# Distance to the site's neighbours and change in volume per atom of titanium-doped crystals that contain nitrogen: calculated values

The table below lists the distance to the site's neighbours and change in volume per atom of 7 titanium-doped crystals that contain nitrogen. All values were calculated with PET-MAD-S 1.6 in UPET.

<table>
<tr><th>crystal</th><th>crystal structure</th><th>defect</th><th>mean distance to neighbours (Å)</th><th>change in volume (%)</th></tr>
<tr><td>Ta2Mo2CN</td><td>I-4m2</td><td>Ti-doped, cell of 30 atoms</td><td>2.108</td><td>0.3</td></tr>
<tr><td>Nb3CN2</td><td>P-6m2</td><td>Ti-doped, cell of 24 atoms</td><td>2.213</td><td>-1.0</td></tr>
<tr><td>Zr5HfN6</td><td>P-1</td><td>Ti-doped, cell of 24 atoms</td><td>2.242</td><td>-1.6</td></tr>
<tr><td>Y2Sc3N5</td><td>C2/m</td><td>Ti-doped, cell of 30 atoms</td><td>2.214</td><td>-1.0</td></tr>
<tr><td>TaMo3N4</td><td>P-6m2</td><td>Ti-doped, cell of 32 atoms</td><td>2.173</td><td>-0.6</td></tr>
<tr><td>ZrTaN2</td><td>P-6m2</td><td>Ti-doped, cell of 36 atoms</td><td>2.241</td><td>-1.0</td></tr>
<tr><td>TaNb2VN4</td><td>Pmm2</td><td>Ti-doped, cell of 32 atoms</td><td>2.178</td><td>-0.8</td></tr>
</table>

The table shows a tendency for the distance to the site's neighbours to decrease as the change in volume per atom increases, such that crystals with a larger change in volume per atom mostly have a smaller distance to the site's neighbours. The values of the distance to the site's neighbours span the interval between 2.108 Å, found for Ti-doped Ta2Mo2CN, and 2.242 Å, found for Ti-doped Zr5HfN6.